**Density and volume per atom across crystals of space group Pmm2**

Here are density and volume per atom for 8 crystals of space group Pmm2. None of these are measured. They were calculated with LDA in SIESTA. The mean atomic mass does not depend on the method. It follows from the formula.

| crystal | mean atomic mass (u) | density (g/cm³) | volume per atom (Å³) |
|---|---|---|---|
| MgSiI2O2 | 56 | 5.099 | 18.4 |
| Co3Pd | 71 | 10.467 | 11.2 |
| In4AsN3 | 72 | 6.688 | 17.9 |
| MgPbI2O2 | 86 | 6.272 | 22.8 |
| MgGeI2O2 | 64 | 5.318 | 19.9 |
| MgSnI2O2 | 71 | 5.551 | 21.4 |
| Ag5PdSn2 | 110 | 10.705 | 17.1 |
| CuRu3 | 92 | 11.945 | 12.7 |

Sort the crystals by density. The volume per atom then mostly falls along the list. So a higher density tends to go with a smaller volume per atom. MgPbI2O2 and MgSiI2O2 are one exception. The density of MgPbI2O2 is higher (6.272 g/cm³ against 5.099 g/cm³). But its volume per atom is larger (22.8 Å³ against 18.4 Å³). Why is MgPbI2O2 denser than MgSiI2O2? Its atoms take up more room, but they are heavier: 86 u on average, against 56 u. Density is mean atomic mass divided by volume per atom. The higher mass more than makes up for the larger volume. The volume per atom ranges from 11.2 Å³ for Co3Pd to 22.8 Å³ for MgPbI2O2. Going down a group gives this series: MgSiI2O2 18.4 Å³, MgGeI2O2 19.9 Å³, MgSnI2O2 21.4 Å³, MgPbI2O2 22.8 Å³. Each step increases the volume per atom. Group the crystals. 4 of them contain oxygen, with a mean volume per atom of 20.6 Å³. The others give a mean of 14.7 Å³.